Table of Grüneisen parameter and formation energy for crystals that contain scandium

We calculated the Grüneisen parameter and formation energy of 10 crystals that contain scandium with PET-OMAD-S in UPET. The results are collected in the table below.

| crystal | Grüneisen parameter at 300 K | formation energy (eV/atom) |
|---|---|---|
| ScAlIn2N4 (R-3m) | 2.0 | −0.6920 |
| Sc2AlInN4 (R-3m) | 1.9 | −1.2674 |
| Sc2InN3 (P-3m1) | 1.8 | −1.3196 |
| YSc3S4 (Pm-3m) | 1.8 | −2.0324 |
| Sc2Al5Rh (I4/mmm) | 1.7 | −0.5610 |
| ScN (rock salt) | 1.6 | −2.1059 |
| BaScGeH (P-6m2) | 1.5 | −0.5877 |
| Sc4Se3S (Pm-3m) | 1.3 | −1.7651 |
| MgSc3B8 (P6/mmm) | 1.2 | −0.6966 |
| ScAl2 (cubic Laves) | 1.1 | −0.4877 |

The Grüneisen parameter does not follow the formation energy in any clear way for these crystals. ScAlIn2N4 has the largest Grüneisen parameter, 2.0. ScAl2 has the smallest, 1.1. Averaged over the 3 crystals that contain indium, the Grüneisen parameter is 1.9. Averaged over the rest, it is 1.5. These calculations say nothing about whether every crystal listed can actually be made. Some are known only from calculations.